Listed below are 7 sulfur vacancies with their defect formation energy and gap between filled and empty levels, as calculated with PBE in Quantum ESPRESSO.

```
crystal    crystal structure                                                                               defect  defect formation energy (eV)  gap between filled and empty levels (eV)
ZnS                   P6_3mc  S vacancy (site 1 of 2), +2.4% biaxial strain in the (0001) plane, cell of 31 atoms                          3.60                                      1.56
MgHgS2                  P3m1                                  S vacancy (next to 3 Hg and 1 Mg), cell of 35 atoms                          1.41                                      1.28
WSeS                       –                                                   S vacancy, sheet, cell of 35 atoms                          3.06                                      1.23
Ag3SbS3                  R3c                                                          S vacancy, cell of 27 atoms                          1.52                                      0.91
MoTeS                      –                                                   S vacancy, sheet, cell of 35 atoms                          3.14                                      0.45
KCrS2                   R-3m                                                          S vacancy, cell of 27 atoms                          3.10                                      0.00
Sn4Te2SeS               P2/m                 S vacancy, −1.5% biaxial strain in the (001) plane, cell of 31 atoms                          1.87                                      0.00
```

The S vacancy in WSeS and the S vacancy in KCrS2 had nearly the same defect formation energy, 3.06 eV and 3.10 eV, but clearly different values of gap between filled and empty levels, 1.23 eV and 0.00 eV. The defect formation energy and the gap between filled and empty levels showed no evident connection among these crystals. All defects were neutral. Their energies referred to atoms exchanged with the pure elements.